For 8 crystals that contain tin the Young's modulus, volume per atom and Poisson's ratio were computed with PET-MAD-S 1.6+D3(BJ), using UPET 0.3.1, and the results are listed below.

| crystal | structure | Young's modulus (GPa) | volume per atom (Å³) | Poisson's ratio |
|---|---|---|---|---|
| SnO2 | Pa-3 | 303.94 | 11.0 | 0.28 |
| GeSnTe3S | P1 | 31.04 | 32.5 | 0.23 |
| CsSnI3 | cubic perovskite | 21.85 | 47.0 | 0.28 |
| Nb2Sn3S10 | C2/m | 58.91 | 22.1 | 0.22 |
| GeSnSe3S | P3m1 | 45.76 | 23.7 | 0.31 |
| Sn2Se3S | C2/m | 50.08 | 25.4 | 0.27 |
| PtSnSe2S2 | Pm | 65.58 | 22.2 | 0.25 |
| GeSnSe2S2 | P3m1 | 49.53 | 22.8 | 0.28 |

Looking at the Young's modulus, the range runs from 21.85 GPa for CsSnI3 up to 303.94 GPa for SnO2. The volume per atom and the Young's modulus broadly run in opposite directions here. A larger volume per atom usually means a lower Young's modulus, though not in every case. Sn2Se3S goes against this. Its volume per atom is larger than that of GeSnSe3S (25.4 Å³ against 23.7 Å³), yet its Young's modulus is higher (50.08 GPa against 45.76 GPa).